# Calculated density, mean nearest-neighbour distance and formation energy, crystals of space group I4/mmm that contain copper

This data set holds 8 crystals of space group I4/mmm that contain copper with their density, mean nearest-neighbour distance and formation energy, all calculated with PET-MAD-S 1.6 using UPET.

```
crystal,density (g/cm³),mean nearest-neighbour distance (Å),formation energy (eV/atom)
Cu3Br4F2,4.5,2.16,-0.85
Mg2Cu5,6.4,2.57,-0.02
LaAl8Cu4,5.0,2.64,-0.33
ScAl8Cu4,4.5,2.59,-0.30
YAl8Cu4,4.8,2.61,-0.34
Cu3Si,7.8,2.54,-0.04
LiCu3,7.1,2.53,-0.02
Al3Cu2,5.0,2.60,-0.14
```

A higher formation energy tended to go with a higher density in this table. Mg2Cu5 and Cu3Si did not fit this. The formation energy of Mg2Cu5 was higher (-0.02 eV/atom against -0.04 eV/atom), but its density, 6.4 g/cm³, was lower than the 7.8 g/cm³ of Cu3Si. Along ScAl8Cu4 4.5 g/cm³, YAl8Cu4 4.8 g/cm³, LaAl8Cu4 5.0 g/cm³, one element moved down its group while the others stayed the same, and each step raised the density. The 4 crystals that contain aluminium averaged 4.8 g/cm³ in density, while all other crystals averaged 6.5 g/cm³.